A table of maximum atomic spin moments for crystals that contain arsenic

This table brings together 9 crystals that contain arsenic and their maximum atomic spin moments. The numbers come from LDA calculations run in SIESTA 5.4.2. For the geometry, we relied on structures that had already been relaxed with PBEsol. The mean atomic mass is fixed by the formula, so it is not a calculated result like the rest.

| crystal | structure | max. spin moment of an atom (μB) | mean atomic mass (u) |
|---|---|---|---|
| SrMnCoAs2 | I-4m2 | 1.114 | 70 |
| Li6CoAs2 | P-62m | 1.049 | 28 |
| Mn3As2 | C2/m | 2.889 | 63 |
| MnCoAs2P2 | P2 | 0.591 | 54 |
| BaCoNiAs2 | I-4m2 | 0.383 | 81 |
| GaCu4AsO8 | I-4m2 | 0.001 | 38 |
| MnCoAs2P2 | P2/m | 0.558 | 54 |
| TaMn6Al3As3 | P-6m2 | 1.873 | 63 |
| TiMn6Al3As3 | P-6m2 | 1.886 | 53 |

The maximum atomic spin moment does not follow the mean atomic mass in any obvious way across this set of crystals. Looking down the maximum atomic spin moment column, the largest value belongs to Mn3As2 (2.889 μB) and the smallest to GaCu4AsO8 (0.001 μB). If we split the table, the 6 crystals that contain manganese come to a mean maximum atomic spin moment of 1.485 μB, against 0.478 μB for all others.